## Crystals that contain carbon: Young's modulus, mean nearest-neighbour distance and Poisson's ratio

The table lists the Young's modulus, mean nearest-neighbour distance and Poisson's ratio of 12 crystals that contain carbon. All values were calculated with PET-MAD-S 1.6 in UPET.

```
crystal,Young's modulus (GPa),mean nearest-neighbour distance (Å),Poisson's ratio
LuB2C2 (P4/mbm),251.1,1.734,0.249
Si9Ge2PbC12 (P3m1),377.4,1.911,0.185
WMoC (I-4m2),365.6,2.054,0.295
Hf2V2CN3 (C2/m),351.1,2.099,0.284
LaAl3C3 (P6_3/mmc),269.4,2.135,0.178
NbMo3C2N2 (P3m1),412.1,2.168,0.241
Nb6CN2 (P312),219.1,2.172,0.332
TaW3C2N2 (Cm),458.8,2.188,0.243
Ta3NbC2 (C2/m),271.7,2.192,0.312
Ta3NbC2 (P3m1),279.2,2.192,0.306
TaMo2CN2 (P-6m2),406.5,2.200,0.263
TiNbAlC (R3m),248.2,2.316,0.230
```

The Poisson's ratio of Nb6CN2 is the highest in this set, at 0.332. At the other end, LaAl3C3 has a Poisson's ratio of 0.178. Within this set, the Young's modulus does not follow the Poisson's ratio in any evident way. 5 crystals in the table contain niobium. Their mean Poisson's ratio is 0.284. The remaining crystals average 0.242.